# Notes on distance to the site's neighbours and gap between filled and empty levels of fluorine-doped crystals that contain nitrogen

The table below lists the distance to the site's neighbours and gap between filled and empty levels of 11 fluorine-doped crystals that contain nitrogen, which I calculated with r2SCAN in the unnamed code.

```
crystal     crystal structure                     defect  mean distance to neighbours (Å)  gap between filled and empty levels (eV)
BN                   wurtzite  F-doped, cell of 72 atoms                             1.84                                      1.74
MgSiN2                 Pna2_1  F-doped, cell of 32 atoms                             1.87                                      3.26
CuPN2                   I-42d  F-doped, cell of 32 atoms                             1.92                                      1.71
GeN2                     Pa-3  F-doped, cell of 24 atoms                             2.02                                      2.59
Hf3Ti3N4O6               Amm2  F-doped, cell of 48 atoms                             2.17                                      0.00
TaNO                   P2_1/c  F-doped, cell of 24 atoms                             2.18                                      0.00
ZnGeN2                 Pna2_1  F-doped, cell of 32 atoms                             2.22                                      2.35
GaN               zinc blende  F-doped, cell of 32 atoms                             2.24                                      1.38
InN                  wurtzite  F-doped, cell of 36 atoms                             2.37                                      0.00
Hf3N4                   I-43d  F-doped, cell of 28 atoms                             2.56                                      0.00
Zr2SN2               P6_3/mmc  F-doped, cell of 40 atoms                             2.97                                      0.00
```

I get the largest distance to the site's neighbours for F-doped Zr2SN2, at 2.97 Å, and the smallest distance to the site's neighbours for F-doped BN, at 1.84 Å. Sorting by gap between filled and empty levels roughly reverses the order by distance to the site's neighbours, since larger gaps between filled and empty levels tend to come with smaller distances to the site's neighbours. An exception is F-doped GaN: its gap between filled and empty levels is larger than that of F-doped Hf3Ti3N4O6 (1.38 eV against 0.00 eV), yet its distance to the site's neighbours is larger (2.24 Å against 2.17 Å). Likewise, F-doped GeN2 does not follow the trend when set against F-doped BN: with 2.59 eV its gap between filled and empty levels is larger than the 1.74 eV of F-doped BN, and still its distance to the site's neighbours is larger (2.02 Å vs. 1.84 Å).